Maximum shift of a host atom and outward shift of the neighbours for a set of point defects in crystals that contain gallium

Using PBE in the unnamed plane-wave code, I worked out the maximum shift of a host atom and outward shift of the neighbours for 18 point defects in crystals that contain gallium, and these calculated values make up the table below.

| crystal | crystal structure | defect | max. shift of a host atom (Å) | mean outward shift of neighbours (Å) |
|---|---|---|---|---|
| AlGaPN | P3m1 | Ga-on-P antisite (next to 3 Al and 1 Ga), +0.8% biaxial strain in the (0001) plane, cell of 32 atoms | 0.1 | 0.069 |
| Al6GaAs2P5 | R3m | As-on-P antisite (site 1 of 5), cell of 42 atoms | 0.1 | 0.063 |
| ScAlGa6O12 | P1 | Sc-on-Ga antisite (site 1 of 6), cell of 40 atoms | 0.1 | 0.077 |
| GaInP2 | Pmn2_1 | P-on-In antisite, −2.25% biaxial strain in the (001) plane, cell of 32 atoms | 0.2 | -0.107 |
| Al2GaInO6 | R3 | In-on-Al antisite (site 1 of 2), cell of 40 atoms | 0.2 | 0.169 |
| AlGaCu2O4 | P-3m1 | Ga vacancy, cell of 31 atoms | 0.1 | 0.118 |
| GaN | wurtzite | Ga-on-N antisite, +0.75% biaxial strain in the (0001) plane, cell of 36 atoms | 0.3 | 0.291 |
| Sr6AlGaN6 | P-6 | N vacancy (next to 1 Ga), cell of 27 atoms | 0.3 | -0.082 |
| AlGa4In3P8 | Pm | P vacancy (site 8 of 8), cell of 31 atoms | 0.6 | -0.104 |
| AlGa5Ru6 | Pmmm | Ru vacancy (next to 8 Ga), cell of 23 atoms | 0.1 | -0.037 |
| Mg3AlGaO6 | R3m | Ga vacancy, cell of 43 atoms | 0.4 | 0.133 |
| AlGa2As3 | I-4m2 | Ga vacancy, cell of 53 atoms | 0.2 | -0.154 |
| Al2Ga3InN6 | Cm | Al-on-Ga antisite (site 1 of 3), cell of 36 atoms | 0.1 | -0.054 |
| AlGa2In3As3P3 | P31m | P-on-As antisite (next to 1 Al and 3 In), cell of 36 atoms | 0.1 | -0.064 |
| AlGaGeO5 | Pc | Al vacancy (5-fold site), cell of 31 atoms | 0.5 | 0.148 |
| AlGa2In3Te4S4 | Pm | Ga-on-S antisite (site 2 of 4), cell of 28 atoms | 0.6 | 0.024 |
| Ga3In2Sb5 | R3m | Ga vacancy (site 2 of 3), cell of 29 atoms | 0.8 | -0.325 |
| MgGa2O4 | Imma | Ga vacancy (4-fold site), cell of 27 atoms | 0.2 | 0.214 |

The outward shift of the neighbours and the maximum shift of a host atom do not appear to be related in any obvious way here. Looking at the outward shift of the neighbours, the two ends of the range are the Ga-on-N antisite in GaN at 0.291 Å and the Ga vacancy in Ga3In2Sb5 at -0.325 Å. The mean outward shift of the neighbours is 0.143 Å for the 6 crystals that contain oxygen and -0.040 Å for all the others.